The band gaps of 12 crystals that contain silicon were calculated with HSE06@PBE, using GPAW, and are collected in the table. All structures were first relaxed using PBEsol. The mean atomic mass column is obtained from the formula, not from the calculations.

| crystal | band gap (eV) | mean atomic mass (u) |
|---|---|---|
| SiGe4Sn (C2) | 0.843 | 73 |
| Cd2SiGeAs4 (I-4) | 0.856 | 78 |
| Si7PbC8 (P3m1) | 0.950 | 31 |
| SiGe2 (I4_1/amd) | 1.017 | 58 |
| Si7Ge (P-4m2) | 1.067 | 34 |
| Si9Ge (Cm) | 1.106 | 33 |
| Si5Ge (Imm2) | 1.107 | 36 |
| Cd4SiSnO8 (F-43m) | 2.143 | 52 |
| Si4PbC5 (I-4) | 2.786 | 38 |
| ZrSiO4 (Cmmm) | 3.400 | 31 |
| SiGeO4 (C2/c) | 6.088 | 27 |
| Ca2SiO4 (I4/mmm) | 6.425 | 25 |

The largest band gap belongs to Ca2SiO4 (6.425 eV) and the smallest to SiGe4Sn (0.843 eV). Where the band gap is larger, the mean atomic mass is mostly lower. Compare Cd4SiSnO8 with Si7PbC8: the band gap is 2.143 eV and 0.950 eV respectively, so Cd4SiSnO8 has the larger band gap, yet its mean atomic mass is higher (52 u against 31 u). The 4 crystals that contain oxygen have a mean band gap of 4.514 eV. The others average 1.216 eV.